# Crystals that contain yttrium: volume per atom, minimum optical phonon frequency and maximum zone-centre phonon frequency without LO shift

The following 12 crystals that contain yttrium were calculated with optB88-vdW in CP2K 2026.2, and the table gives their volume per atom, minimum optical phonon frequency and maximum zone-centre phonon frequency without LO shift.

```
crystal,structure,volume per atom (Å³),min. optical phonon at Γ (cm⁻¹),"max. phonon at Γ, no LO shift (cm⁻¹)"
YC2,I4/mmm,13.82,329,1653.8
YH2,fluorite,11.51,906,1131.0
YScAlN3,P3m1,11.54,140,661.9
YSc2AlN4,Pmmm,11.61,-182,628.2
YAlInN3,P3m1,12.20,101,608.5
YGaN2,P-4m2,15.04,155,601.2
YSc2InN4,Pmmm,12.78,66,594.3
YSc2InN4,I-4m2,12.78,135,499.8
YAl2Si2,P-3m1,20.16,146,369.3
Y2Ge2Te5,P-3m1,32.15,-43,187.2
YPtSb,half-Heusler,24.47,124,174.7
YCd3,Fm-3m,23.44,96,145.9
```

The largest volume per atom in the table belongs to Y2Ge2Te5 (32.15 Å³), the smallest to YH2 (11.51 Å³). In general, the maximum zone-centre phonon frequency without LO shift is lower where the volume per atom is larger. The relation is a tendency, not a rule.

YC2 and YSc2AlN4 do not follow this tendency. YC2 has the larger volume per atom (13.82 Å³ against 11.61 Å³), but its maximum zone-centre phonon frequency without LO shift (1653.8 cm⁻¹) is higher than that of YSc2AlN4 (628.2 cm⁻¹). For the 6 crystals in the table that contain nitrogen, the volume per atom averages 12.66 Å³. The remaining crystals average 20.93 Å³.

In the table below, imaginary phonon frequencies are listed as negative numbers. Any such mode indicates that the structure as given is not stable.